The following table gives calculated minimum direct gaps for 6 crystals of space group P4/mmm. The calculations used BLYP and were carried out in Quantum ESPRESSO. Keep in mind that the geometries come from an earlier relaxation with PBE. The mean atomic mass follows from the formula, so it does not depend on the method used.

```
crystal    minimum direct gap (eV)  mean atomic mass (u)
Na2TaNbO6                      2.1                    42
Sr2TiSnO6                      2.3                    44
Rb2TaNbO6                      1.9                    54
YBi2ClO4                       1.7                    76
LaBi2ClO4                      1.7                    82
Pb2TeSe                        0.3                   155
```

Of the crystals listed, Sr2TiSnO6 has the largest minimum direct gap (2.3 eV) and Pb2TeSe has the smallest minimum direct gap (0.3 eV). Sorting by minimum direct gap and by mean atomic mass gives broadly opposite orders, since crystals with a larger minimum direct gap tend to have a lower mean atomic mass. Sr2TiSnO6 and Na2TaNbO6 go against this tendency. The minimum direct gap of Sr2TiSnO6 (2.3 eV) is larger than that of Na2TaNbO6 (2.1 eV), yet its mean atomic mass (44 u) is higher than the mean atomic mass of Na2TaNbO6 (42 u).

Whether all of these crystals can be made is not something these calculations show, and a few exist only on paper.